# Calculated distance to the site's neighbours and change in volume per atom: point defects in crystals that contain silicon

The table lists distance to the site's neighbours and change in volume per atom for 8 point defects in crystals that contain silicon. All values were calculated with PET-OMat-S in UPET.

| crystal | crystal structure | defect | mean distance to neighbours (Å) | change in volume (%) |
|---|---|---|---|---|
| LaPd2Si2 | I4/mmm | 25% Al, +1.5% biaxial strain in the (001) plane | 2.55 | 0.96 |
| Si3Ge | P-4m2 | P-doped, cell of 32 atoms | 2.36 | -0.60 |
| Pd4SiGe3 | P2_1/m | 6.25% Au | 2.82 | 1.04 |
| MnSi | P2_13 | 6.25% Zn | 2.64 | 1.48 |
| TaSi2 | P6_222 | 16.7% Ga | 2.89 | 2.09 |
| W4Si5Ge3 | Amm2 | 20% Al | 2.69 | 1.22 |
| Si2Ge9C | P3m1 | Bi-doped, cell of 36 atoms | 2.72 | 2.93 |
| Ta5Si3 | P6_3/mcm | Nb-doped, cell of 32 atoms | 2.65 | 0.08 |

A larger change in volume per atom mostly goes with a larger distance to the site's neighbours. This is a tendency, not a strict rule. The tendency fails for MnSi with 6.25% Zn and Pd4SiGe3 with 6.25% Au. The change in volume per atom is 1.48 % for MnSi with 6.25% Zn and 1.04 % for Pd4SiGe3 with 6.25% Au. The distance to the site's neighbours is 2.64 Å for MnSi with 6.25% Zn and 2.82 Å for Pd4SiGe3 with 6.25% Au, so that of MnSi with 6.25% Zn is smaller. Of the crystals in the table, TaSi2 with 16.7% Ga has the largest distance to the site's neighbours, at 2.89 Å. The smallest distance to the site's neighbours belongs to P-doped Si3Ge, at 2.36 Å.